For 10 crystals that contain tin I calculated the band gaps with PBEsol, using the unnamed plane-wave code, and the following table sets out the results. One column differs from the others: the mean atomic mass is given by the formula, not by the calculations.

```
crystal   structure  band gap (eV)  mean atomic mass (u)
SnSb      rock salt           0.00                120.23
CoSn3    Cu3Au type           0.00                103.77
SnSe2        rutile           0.00                 92.22
Sn4SeS3        P2_1           0.64                 81.25
SnS        GeS type           0.30                 75.38
SnO2           Imm2           0.09                 50.24
SnO2       I4_1/amd           1.55                 50.24
SnO2         P6_422           1.95                 50.24
CaSnO3          R-3           3.09                 41.36
SnF4         I4/mmm           3.30                 38.94
```

As a rough rule, the higher the mean atomic mass, the smaller the band gap, with some exceptions. I would point to Sn4SeS3 and SnO2 (Imm2) as a case that goes against this. Although Sn4SeS3 has the higher mean atomic mass (81.25 u, compared with 50.24 u), its band gap (0.64 eV) is larger than that of SnO2 (Imm2) (0.09 eV).